The table below lists the maximum atomic spin moment and mean nearest-neighbour distance of 12 single layers that contain sulfur, which we calculate with PBE in GPAW.

| crystal | max. spin moment of an atom (μB) | mean nearest-neighbour distance (Å) |
|---|---|---|
| VW2Se3S3 | 0.531 | 2.43 |
| CoSb2S4 | 0.910 | 2.54 |
| NbV3Se4S4 | 0.913 | 2.43 |
| ZrVS4 | 0.998 | 2.42 |
| V2SnS6 | 1.021 | 2.42 |
| FeNiS2 | 1.074 | 2.21 |
| ZrTiMoS6 | 1.083 | 2.46 |
| ZrVSe2S2 | 1.100 | 2.49 |
| CrSiS3 | 2.739 | 2.23 |
| CrMoGe2S6 | 2.740 | 2.32 |
| MnBiSbS4 | 4.183 | 2.66 |
| MnBi2S4 | 4.207 | 2.68 |

- Across the table, maximum atomic spin moment and mean nearest-neighbour distance vary without a clear pattern between them.
- The table places MnBi2S4 at one end of the maximum atomic spin moment range, with 4.207 μB, and VW2Se3S3 at the other, with 0.531 μB.
- The 5 crystals that contain vanadium have a mean maximum atomic spin moment of 0.913 μB, the others one of 2.419 μB.